**Calculated minimum optical phonon frequency and formation energy across crystals of space group I-4m2**

We compute the minimum optical phonon frequency and formation energy of 9 crystals of space group I-4m2 with PET-MAD-S 1.6, using UPET 0.3.1, and collect the results in the table.

```
crystal    min. optical phonon at Γ (cm⁻¹)  formation energy (eV/atom)
MgGaIn                                  69                      0.0843
Si3Ge5Sn2                               48                      0.0597
Ga2InSb3                                48                     -0.2219
In3Sb2P                                 43                     -0.2395
GaSnSbS4                              -146                     -0.3258
AlGa2SbN2                              -44                     -0.4435
ScSnSbS4                              -151                     -0.8813
HfTi2MoN4                             -209                     -1.5277
YSc2GaN4                              -155                     -1.5336
```

At 0.0843 eV/atom, the formation energy of MgGaIn exceeds that of every other crystal here, and at -1.5336 eV/atom, the formation energy of YSc2GaN4 falls below all the rest. Where the minimum optical phonon frequency is higher, the formation energy is usually higher too. AlGa2SbN2 and GaSnSbS4 run against this tendency: AlGa2SbN2 has the higher minimum optical phonon frequency of the two (-44 cm⁻¹ against -146 cm⁻¹), yet its formation energy, -0.4435 eV/atom, is lower than that of GaSnSbS4, -0.3258 eV/atom. In the table of phonon frequencies, a negative value represents an imaginary frequency. A structure with such a frequency is not stable in this form.